**Films with (11-20) faces that contain sulfur: electron affinity and minimum direct gap**

Below are electron affinity and minimum direct gap of 9 films with (11-20) faces that contain sulfur, calculated with LDA using CP2K. The structures were relaxed with PBEsol beforehand.

```
crystal             crystal structure   film  electron affinity (eV)  minimum direct gap (eV)
ZnS(11-20)                     P6_3mc  9.5 Å                    3.69                     2.47
Zn2SeS(11-20)                     R3m  5.8 Å                    3.79                     2.15
Zn3Cd2Se2S3(11-20)                R3m  8.0 Å                    4.16                     1.92
Zn3Cd2SeS4(11-20)                 R3m  5.9 Å                    4.08                     1.89
Pb5TeSeS3(11-20)                  R3m  8.6 Å                    3.85                     1.08
InAgS2(11-20)                    P3m1  6.1 Å                    4.87                     1.06
Hg5Se2S3(11-20)                   R3m  8.5 Å                    4.79                     0.77
InTlS2(11-20)                    R-3m  5.8 Å                    4.26                     0.72
In2CS(11-20)                      R3m  7.6 Å                    4.62                     0.65
```

- The electron affinity and the minimum direct gap tend to move in opposite directions: larger electron affinity, smaller minimum direct gap.
- Compare Zn3Cd2Se2S3(11-20) and Pb5TeSeS3(11-20): the electron affinity of Zn3Cd2Se2S3(11-20) is larger (4.16 eV against 3.85 eV), while its minimum direct gap is larger (1.92 eV against 1.08 eV).
- ZnS(11-20) has the largest minimum direct gap (2.47 eV), In2CS(11-20) the smallest (0.65 eV).
- The 4 crystals that contain zinc have a mean minimum direct gap of 2.11 eV, the others 0.86 eV.